Calculated values, MACE-MPA-0 in MACE 0.3.16: Poisson's ratio, bulk modulus and volume per atom for 8 crystals of four elements, one row per crystal.

```json
[
  {"crystal": "SrAl2SnO6", "structure": "P4/mmm", "Poisson's ratio": 0.3612, "bulk modulus (GPa)": 165, "volume per atom (Å³)": 10.86},
  {"crystal": "BaCaRu2O6", "structure": "Fm-3m", "Poisson's ratio": 0.3494, "bulk modulus (GPa)": 168, "volume per atom (Å³)": 12.82},
  {"crystal": "FeNi2TeO6", "structure": "R3", "Poisson's ratio": 0.3401, "bulk modulus (GPa)": 183, "volume per atom (Å³)": 11.13},
  {"crystal": "TiCr2WC2", "structure": "P4mm", "Poisson's ratio": 0.2821, "bulk modulus (GPa)": 282, "volume per atom (Å³)": 10.84},
  {"crystal": "KLi2PS4", "structure": "I-42m", "Poisson's ratio": 0.2747, "bulk modulus (GPa)": 29, "volume per atom (Å³)": 21.88},
  {"crystal": "Ni7Cu4PdSn4", "structure": "Pmmm", "Poisson's ratio": 0.3190, "bulk modulus (GPa)": 142, "volume per atom (Å³)": 13.66},
  {"crystal": "Na3Y2ScO6", "structure": "C2/m", "Poisson's ratio": 0.2423, "bulk modulus (GPa)": 89, "volume per atom (Å³)": 13.58},
  {"crystal": "TiTa2NbO8", "structure": "P-1", "Poisson's ratio": 0.3425, "bulk modulus (GPa)": 213, "volume per atom (Å³)": 11.82}
]
```

On the whole the volume per atom falls as the bulk modulus rises, with some exceptions. Compare TiTa2NbO8 and SrAl2SnO6. The bulk modulus of TiTa2NbO8 is higher (213 GPa against 165 GPa), and still its volume per atom is larger (11.82 Å³ against 10.86 Å³). The bulk modulus runs from 29 GPa for KLi2PS4 up to 282 GPa for TiCr2WC2.